### Maximum atomic spin moment and degree of spin polarisation near the Fermi level for a set of crystals of two elements

Here we collect calculated maximum atomic spin moment and degree of spin polarisation near the Fermi level for 16 crystals of two elements. The calculations used PBE and were run in SIESTA. No calculation was needed for the mean atomic mass, since it follows from the formula.

| crystal | structure | max. spin moment of an atom (μB) | degree of spin polarisation (%) | mean atomic mass (u) |
|---|---|---|---|---|
| NiPt | I4_1/amd | 0.7 | 60 | 127 |
| Co3Ir | P6_3/mmc | 1.5 | 8 | 92 |
| Co3Mo | P6_3/mmc | 0.4 | 10 | 68 |
| Ti2Ag | P6_3/mmc | 1.0 | 19 | 68 |
| Mn3Ge | Cu3Au type | 1.9 | 30 | 59 |
| FeNi5 | P-3m1 | 2.6 | 75 | 58 |
| FeNi4 | C2/m | 2.8 | 74 | 58 |
| Fe2Ni3 | I4/mmm | 2.6 | 55 | 58 |
| Fe3Ni2 | P4/mmm | 2.7 | 48 | 57 |
| Fe2Ni | I4/mmm | 2.6 | 47 | 57 |
| MnFe2 | CdI2 type | 2.2 | 57 | 56 |
| AlCo | Pmm2 | 1.3 | 43 | 43 |
| MoO2 | P4_2/mnm | 1.7 | 51 | 43 |
| FeO | NiAs type | 3.6 | 99 | 36 |
| CrN | rock salt | 2.6 | 76 | 33 |
| MnB | Pnma | 1.9 | 24 | 33 |

The maximum atomic spin moment and the degree of spin polarisation near the Fermi level tend to go together in this table: a larger maximum atomic spin moment usually comes with a higher degree of spin polarisation near the Fermi level. Compare Mn3Ge with NiPt. Although Mn3Ge has the larger maximum atomic spin moment (1.9 μB versus 0.7 μB), its degree of spin polarisation near the Fermi level of 30 % is lower than the 60 % of NiPt. The degree of spin polarisation near the Fermi level ranges from 8 % for Co3Ir to 99 % for FeO. The 3 crystals that contain cobalt have a mean degree of spin polarisation near the Fermi level of 20 %, compared with 55 % for the others.